The table lists the densities of states near the Fermi level of 11 crystals of three elements, calculated with TPSS in VASP. Relaxation of the structures was done separately, with PBEsol, before the present calculations. The column of mean atomic mass derives from composition alone.

```
crystal           DOS within 0.2 eV of the Fermi level (states/eV per atom)  mean atomic mass (u)
Pt6SiGe2 (P-6)                                                         0.21                149.31
CuAuTe (Cmcm)                                                          0.21                129.37
CuAgSn2 (Pnnm)                                                         0.33                102.21
HfV2Co2 (I4/mmm)                                                       0.78                 79.65
Hf2NbO6 (P-3m1)                                                        0.68                 60.65
Ti2Co3Ni (Amm2)                                                        1.08                 55.20
TiMo4N5 (R-3m)                                                         0.60                 50.17
Zr4VN5 (R-3m)                                                          0.45                 48.59
Si3Ge2C (P3m1)                                                         0.13                 40.25
AlCo2Si2 (P-3m1)                                                       0.29                 40.20
AlPN2 (P-4m2)                                                          0.23                 21.49
```

Of all entries, Ti2Co3Ni has the highest density of states near the Fermi level, at 1.08 states/eV per atom. Si3Ge2C has the lowest, at 0.13 states/eV per atom. No clear relation between density of states near the Fermi level and mean atomic mass is apparent in this table. For the 3 entries that contain cobalt, the mean density of states near the Fermi level comes to 0.72 states/eV per atom. For the rest it is 0.35 states/eV per atom.